For 11 point defects in crystals that contain aluminium, the outward shift of the neighbours, maximum shift of a host atom and defect formation energy were calculated at the MACE-MPA-0+D3(BJ) level in MACE. The results are tabulated below.

| crystal | crystal structure | defect | mean outward shift of neighbours (Å) | max. shift of a host atom (Å) | defect formation energy (eV) |
|---|---|---|---|---|---|
| Al4GaIn7N12 | P3m1 | Ga-on-In antisite (site 1 of 3), cell of 24 atoms | -0.153 | 0.21 | -1.242 |
| Al2SeS | R3m | S-on-Se antisite, cell of 28 atoms | -0.052 | 0.06 | -0.565 |
| YScAlN3 | P3m1 | Y-on-Sc antisite, cell of 24 atoms | 0.062 | 0.08 | 0.954 |
| Al2InP3 | P3m1 | P vacancy (next to 1 Al and 3 In), −2.4% biaxial strain in the (0001) plane, cell of 23 atoms | -0.359 | 0.44 | 1.091 |
| Al2In2Sb3As | Pm | Al vacancy (site 1 of 4), cell of 31 atoms | -0.331 | 0.39 | 1.391 |
| AlGa2As3 | P3m1 | As-on-Al antisite, cell of 24 atoms | 0.071 | 0.07 | 1.867 |
| Al5SbAs3P | Cm | Al vacancy (next to 1 As, 1 P and 2 Sb), cell of 29 atoms | -0.297 | 0.54 | 2.102 |
| Al5AsP4 | I-4 | Al-on-As antisite, cell of 40 atoms | 0.069 | 0.07 | 2.978 |
| YAl2GaN4 | P3m1 | N vacancy (next to 1 Al), cell of 31 atoms | 0.038 | 0.09 | 3.331 |
| AlP | wurtzite | Al vacancy, cell of 35 atoms | -0.162 | 0.21 | 3.996 |
| AlGa3O6 | Cm | O vacancy (site 5 of 6), cell of 29 atoms | -0.084 | 0.43 | 4.871 |

The outward shift of the neighbours was largest for the As-on-Al antisite in AlGa2As3 (0.071 Å) and smallest for the P vacancy in Al2InP3 (-0.359 Å). A larger maximum shift of a host atom mostly went together with a smaller outward shift of the neighbours. The Y-on-Sc antisite in YScAlN3 and the S-on-Se antisite in Al2SeS went against this trend. The Y-on-Sc antisite in YScAlN3 had the larger maximum shift of a host atom of the two (0.08 Å against 0.06 Å), yet its outward shift of the neighbours was larger: 0.062 Å against -0.052 Å. Of the entries, 3 contain indium. Their mean outward shift of the neighbours was -0.281 Å, against -0.044 Å for the others. The energies listed were for neutral defects, referenced to the pure elements as the source and sink of atoms.